Below are 8 crystals of space group Cmmm, each with its maximum zone-centre phonon frequency without LO shift, Young's modulus and density of states near the Fermi level as calculated with PBE in CP2K 2026.2.

| crystal | max. phonon at Γ, no LO shift (cm⁻¹) | Young's modulus (GPa) | DOS within 0.2 eV of the Fermi level (states/eV per atom) |
|---|---|---|---|
| TiWO4 | 637 | 271.25 | 0.6 |
| Ta3AlC4 | 749 | 480.99 | 0.3 |
| HfNbO4 | 755 | 244.57 | 0.5 |
| Ta2S5 | 407 | 83.91 | 0.6 |
| HfTiCo4Ge4 | 348 | 172.11 | 0.7 |
| NbW5 | 224 | 342.29 | 0.4 |
| Hf2AlGa | 294 | 149.31 | 0.7 |
| Ti2AlGa | 333 | 169.02 | 0.8 |

A higher Young's modulus tends to go with a lower density of states near the Fermi level in this table. The tendency does not hold between HfTiCo4Ge4 and Ta2S5: the Young's modulus is 172.11 GPa for HfTiCo4Ge4 and 83.91 GPa for Ta2S5, but the density of states near the Fermi level is 0.7 states/eV per atom for HfTiCo4Ge4 and 0.6 states/eV per atom for Ta2S5, so HfTiCo4Ge4 has the higher density of states near the Fermi level. Of all entries, Ta3AlC4 reaches the highest Young's modulus (480.99 GPa), while Ta2S5 shows the lowest (83.91 GPa).